**Computed band gap and volume per atom for a set of crystals that contain cadmium**

Below are 18 crystals that contain cadmium with their band gap and volume per atom. Every value comes from a PBEsol calculation in the unnamed code.

| crystal | structure | band gap (eV) | volume per atom (Å³) |
|---|---|---|---|
| HgCdTe2 | P3m1 | 0.00 | 34.36 |
| Mg2CdHg2Te5 | I-4m2 | 0.52 | 33.95 |
| Mg2Cd2HgTe5 | C2 | 1.01 | 33.89 |
| Cd4Te3Se | Pm | 0.42 | 32.59 |
| Cd2Ge2Sb3P | C2 | 0.00 | 28.49 |
| MgCdHgSe3 | P3m1 | 0.21 | 27.68 |
| Mg5CdSe6 | Cm | 2.10 | 26.46 |
| RbCd4As3 | R-3m | 0.00 | 26.43 |
| AlCdAsS | R3m | 1.19 | 23.53 |
| CdCu2SnS4 | I-4 | 0.00 | 20.69 |
| Y3Ti5CdSi6 | P31m | 0.00 | 20.46 |
| Cd13Fe | C2/m | 0.00 | 19.94 |
| Cd2Cu | antifluorite | 0.00 | 19.45 |
| CdCu2SiS4 | Ama2 | 0.00 | 19.34 |
| CdHBrO | P6_3mc | 1.55 | 16.00 |
| In2CdO4 | spinel | 0.97 | 13.87 |
| CdF2 | fluorite | 2.94 | 13.01 |
| Mg2CdCo3O6 | R3 | 0.00 | 12.14 |

The volume per atom ranges from 12.14 Å³ for Mg2CdCo3O6 to 34.36 Å³ for HgCdTe2. Sorting by volume per atom leaves the band gap without a recognisable pattern. Among the 4 crystals that contain tellurium, the mean volume per atom is 33.70 Å³. The other crystals give a mean of 20.54 Å³. The volume per atom hardly separates Mg5CdSe6 from RbCd4As3 (26.46 Å³ against 26.43 Å³). Their band gaps, 2.10 eV and 0.00 eV, differ clearly.